**Notes on surface energy and work function of films with (100) faces that contain carbon**

Below are the surface energy and work function for 18 films with (100) faces that contain carbon. All values are my own calculations, done with r2SCAN in VASP.

| crystal | crystal structure | film | surface energy (J/m²) | work function (eV) |
|---|---|---|---|---|
| Nb2C(100) | Pnma | 10.9 Å | 3.29 | 3.26 |
| Si2GeSnC2(100) | I-4m2 | 6.9 Å | 1.42 | 4.58 |
| Mo2SiC(100) | Pmn2_1 | 8.9 Å | 2.68 | 4.44 |
| TiMoC(100) | I-4m2 | 8.5 Å | 2.25 | 4.00 |
| Sc3CoC4(100) | Immm | 6.8 Å | 2.34 | 3.67 |
| ZrCoBC(100) | P4/nmm | 5.0 Å | 3.09 | 4.31 |
| LuNi2B2C(100) | I4/mmm | 3.4 Å | 2.39 | 4.57 |
| ThPt2B2C(100) | I4/mmm | 3.8 Å | 1.90 | 4.37 |
| HfTaNbC3(100) | Imm2 | 9.5 Å | 3.54 | 3.72 |
| HfSi4C5(100) | I-4 | 3.5 Å | 2.82 | 4.46 |
| YC2(100) | I4/mmm | 3.6 Å | 1.15 | 3.45 |
| YNi2B2C(100) | I4/mmm | 3.5 Å | 2.29 | 4.29 |
| Hf6CN5(100) | C2/m | 13.5 Å | 1.53 | 2.00 |
| RuC2(100) | Pmmn | 3.8 Å | 3.28 | 4.77 |
| Ti3CN2(100) | C2/m | 4.5 Å | 3.66 | 3.75 |
| LaBC(100) | I4mm | 6.0 Å | 1.30 | 3.39 |
| Si3GeC2(100) | I-4m2 | 4.9 Å | 1.59 | 5.08 |
| Hf2SiC(100) | Imm2 | 7.7 Å | 1.84 | 3.81 |

The surface energy and the work function do not appear to be related in any clear way here.